# Crystals of space group P-3m1 that contain oxygen: elastic constant C44, formation energy and elastic constant C12

For 7 crystals of space group P-3m1 that contain oxygen, elastic constant C44, formation energy and elastic constant C12 were calculated with MACE-MPA-0, using MACE. The table gives the results.

| crystal | C44 (GPa) | formation energy (eV/atom) | C12 (GPa) |
|---|---|---|---|
| Ba3Hf2SnO9 | 92 | −3.1406 | 88.43 |
| LaIn2BiO6 | 57 | −2.0932 | 100.32 |
| SrCaO2 | 29 | −2.8509 | 76.02 |
| Cu2GeSnO4 | 20 | −1.0299 | 66.55 |
| KAg3O2 | 6 | −0.4406 | 23.88 |
| CsAg3O2 | 2 | −0.4977 | 14.01 |
| RbAg3O2 | 1 | −0.4630 | 17.61 |

Crystals with a higher formation energy mostly have a lower elastic constant C44. The tendency does not always hold. For LaIn2BiO6, the formation energy is higher than for SrCaO2 (−2.0932 eV/atom against −2.8509 eV/atom), and still its elastic constant C44 is higher (57 GPa against 29 GPa). KAg3O2 −0.4406 eV/atom, RbAg3O2 −0.4630 eV/atom, CsAg3O2 −0.4977 eV/atom. Down the group, the formation energy falls at each step. Split the table into the 3 crystals that contain silver and the rest. The mean formation energy is −0.4671 eV/atom in the first group and −2.2786 eV/atom in the second. −0.4406 eV/atom for KAg3O2 is the highest formation energy listed. The lowest is −3.1406 eV/atom, for Ba3Hf2SnO9.